Using SIESTA and the PBE method, we computed the net spin moments per atom for 7 crystals that contain calcium, and the table gathers them in one place. The mean atomic mass was not computed in the calculations but derived from the formula.

| crystal | structure | net moment per atom (μB) | mean atomic mass (u) |
|---|---|---|---|
| CaCoAgAs2 | I-4m2 | 0.000 | 71.34 |
| CaCo2As2 | I4/mmm | 0.271 | 61.56 |
| Sr3CaSc2Ru2O12 | R3 | 0.298 | 39.35 |
| SrCaScRuO6 | R3 | 0.300 | 36.97 |
| CaRu2PbO6 | I-42m | 0.337 | 54.54 |
| CaFeO3 | cubic perovskite | 0.694 | 28.78 |
| CaMn2Pb2 | I4/mmm | 1.507 | 112.87 |

The largest net spin moment per atom belongs to CaMn2Pb2 (1.507 μB), while CaCoAgAs2 has the smallest (0.000 μB). Among these crystals, no consistent link between the net spin moment per atom and the mean atomic mass stands out.